# Crystals of space group Fm-3m that contain fluorine, with computed density, lattice parameter a and shear modulus

For 6 crystals of space group Fm-3m that contain fluorine, the density, lattice parameter a and shear modulus were calculated with r2SCAN, using VASP, and the results are collected in the following table.

```json
[
  {"crystal": "Rb2KAlF6", "density (g/cm³)": 3.60, "a (Å)": 8.6501, "shear modulus (GPa)": 22.3},
  {"crystal": "Cs2MnF6", "density (g/cm³)": 4.07, "a (Å)": 8.9172, "shear modulus (GPa)": 7.8},
  {"crystal": "Cs2PdF6", "density (g/cm³)": 4.45, "a (Å)": 8.9850, "shear modulus (GPa)": 7.8},
  {"crystal": "Cs2PtF6", "density (g/cm³)": 5.22, "a (Å)": 9.0118, "shear modulus (GPa)": 7.6},
  {"crystal": "Rb2KScF6", "density (g/cm³)": 3.33, "a (Å)": 9.0285, "shear modulus (GPa)": 16.7},
  {"crystal": "Rb2KAsF6", "density (g/cm³)": 3.55, "a (Å)": 9.0746, "shear modulus (GPa)": 14.3}
]
```

Crystals with a higher density are generally found to have a lower shear modulus, although the trend is not followed in every case. An exception to this is found in Rb2KAlF6 and Rb2KScF6. The density of Rb2KAlF6 is higher (3.60 g/cm³ against 3.33 g/cm³), yet its shear modulus is higher, at 22.3 GPa compared with 16.7 GPa.